For 8 films that contain magnesium, the table gives the ionisation energy and minimum direct gap as calculated with HSE06@PBE in GPAW 26.7.0. Relaxation of the structures was done earlier with LDA, not with the method used here.

| crystal | crystal structure | film | ionisation energy (eV) | minimum direct gap (eV) |
|---|---|---|---|---|
| MgZnF4(100) | Cmmm | 9.7 Å | 10.64 | 7.1 |
| MgZn2O3(11-20) | P3m1 | 9.6 Å | 7.07 | 3.5 |
| MgHgSe2(11-20) | P3m1 | 8.5 Å | 6.33 | 2.3 |
| MgSnSeS(11-20) | R3m | 7.8 Å | 5.03 | 2.0 |
| MgZnO2(11-20) | R-3m | 4.5 Å | 5.64 | 2.0 |
| MgZn2S3(010) | Cm | 17.2 Å | 6.75 | 3.9 |
| MgHgS2(11-20) | R3m | 8.1 Å | 6.70 | 2.7 |
| MgO(001) | rock salt | 4.2 Å | 6.51 | 5.0 |

Minimum direct gap and ionisation energy mostly rise together: a larger minimum direct gap usually means a higher ionisation energy. Not all crystals follow this. MgO(001) has a larger minimum direct gap than MgZn2O3(11-20) (5.0 eV against 3.5 eV) but a lower ionisation energy (6.51 eV against 7.07 eV).